Listed here are the density and basal-plane phonon-limited resistivity at 300 K of 12 crystals of space group I4/mmm that contain phosphorus, each value calculated with PBEsol in the unnamed code.

```
crystal	density (g/cm³)	basal-plane phonon-limited resistivity at 300 K (μΩ cm)
LiCu2P2	4.684	11
CaNi2P2	5.278	17
BaNi2P2	5.956	25
CaPd2P2	6.426	27
CaRu2P2	6.456	18
YNi2P2	6.531	19
SrRh2P2	6.622	32
CaRh2P2	6.690	85
BaRu2P2	6.927	18
BaRh2P2	7.023	30
LaNi2P2	7.086	28
LaRu2P2	7.844	69
```

Crystals with a higher density mostly have a higher basal-plane phonon-limited resistivity at 300 K as well. The tendency does not hold for BaRu2P2 and CaPd2P2. The density of BaRu2P2 is higher (6.927 g/cm³ against 6.426 g/cm³), but its basal-plane phonon-limited resistivity at 300 K (18 μΩ cm) is lower than that of CaPd2P2 (27 μΩ cm). The density ranges from 4.684 g/cm³ for LiCu2P2 to 7.844 g/cm³ for LaRu2P2.